The table below lists the formation energy and volume per atom of 10 crystals that contain iodine. All values were calculated with rev-vdW-DF2 in VASP.

```
crystal      structure  formation energy (eV/atom)  volume per atom (Å³)
As4PI             P4mm                       0.254                  24.0
W2As2IBr            Pm                       0.067                  22.1
WMoP2I2         Pmc2_1                      -0.062                  22.1
Cd2Si2As3I3         Cm                      -0.172                  26.9
CoPI            Pca2_1                      -0.177                  21.3
NbAsI            P-6m2                      -0.268                  23.5
PdIBr              R3m                      -0.406                  26.2
SbAsS2I2        P2_1/m                      -0.457                  28.5
Ru2I3Cl3          Amm2                      -0.536                  27.3
NiSnI6              R3                      -0.561                  35.3
```

Broadly, the volume per atom moves against the formation energy: a higher formation energy mostly goes with a smaller volume per atom. As4PI and CoPI show an exception. The formation energy is higher for As4PI (0.254 eV/atom, against -0.177 eV/atom for CoPI), yet the volume per atom of As4PI is larger: 24.0 Å³ against 21.3 Å³. The 3 crystals that contain phosphorus have a mean volume per atom of 22.5 Å³. For the others the mean is 27.1 Å³.